Table of shear modulus, bulk modulus and volume per atom for crystals of space group C2/m that contain oxygen

We calculated the shear modulus, bulk modulus and volume per atom of 14 crystals of space group C2/m that contain oxygen. The method was PET-OMat-S. The program was UPET. The results are collected in the table below. The mean atomic mass is not a calculated result. It follows directly from the chemical formula.

```
crystal,mean atomic mass (u),shear modulus (GPa),bulk modulus (GPa),volume per atom (Å³)
MnSnSb2O8,45,25,48.2,14.88
V2Mn2O7,29,29,96.5,13.33
Ni2PbAs2H2O10,37,35,76.7,11.49
LuScAl4O8,33,57,156.8,11.24
NaMnO2,27,62,88.2,11.34
MgNiPd2O4,45,65,126.0,11.55
Na3InCo2O6,33,66,106.1,10.76
Li2CrCoO4,24,69,128.9,8.67
NaLiTi2O4,24,69,111.8,10.13
Li3TiAl2O6,18,73,132.8,8.78
HfNb2WO8,56,75,210.1,12.57
Li2AlGaO4,22,80,136.1,8.72
Na2CoSiO4,25,82,120.8,9.90
HfTa3O8,71,94,236.3,12.19
```

There is a tendency in the table. Crystals with a higher shear modulus generally show a higher bulk modulus. It holds for most crystals, but not necessarily for all. Take Na2CoSiO4 and LuScAl4O8 as a counterexample. Their shear modulus values are 82 GPa and 57 GPa. Their bulk modulus values are 120.8 GPa and 156.8 GPa. So Na2CoSiO4 has the higher shear modulus, but its bulk modulus is lower. Let us start with the bulk modulus. HfTa3O8 has the highest bulk modulus in the table, at 236.3 GPa. MnSnSb2O8 has the lowest, at 48.2 GPa.